Here we consider 7 point defects in crystals that contain niobium and report their density of states near the Fermi level and distance to the site's neighbours, which were calculated at the r2SCAN+D3(BJ)-ATM level with the unnamed code.

```
crystal      crystal structure                      defect  DOS within 0.4 eV of the Fermi level (states/eV per atom)  mean distance to neighbours (Å)
NbRu3               Cu3Au type                      25% Zr                                                        1.1                            2.801
TiNbW2Se4S4              P-6m2                      25% Sb                                                        0.5                            2.887
NbS2                 CdI2 type  As-doped, cell of 27 atoms                                                        0.5                            2.584
Nb3S4                   P6_3/m   N-doped, cell of 28 atoms                                                        0.4                            2.368
NbC                  rock salt   S-doped, cell of 54 atoms                                                        0.4                            2.453
NbB2                    P6/mmm  Zr-doped, cell of 24 atoms                                                        0.3                            2.464
HfNbCN                     R3m                    7.69% Zr                                                        0.3                            2.282
```

Among these crystals, TiNbW2Se4S4 with 25% Sb has the largest distance to the site's neighbours, at 2.887 Å, while HfNbCN with 7.69% Zr has the smallest, at 2.282 Å. Crystals with a larger distance to the site's neighbours tend to have a higher density of states near the Fermi level as well. An example of an exception is provided by Zr-doped NbB2 and N-doped Nb3S4. The distance to the site's neighbours is larger for Zr-doped NbB2 (2.464 Å) than for N-doped Nb3S4 (2.368 Å), but the density of states near the Fermi level is lower for Zr-doped NbB2, at 0.3 states/eV per atom against 0.4 states/eV per atom.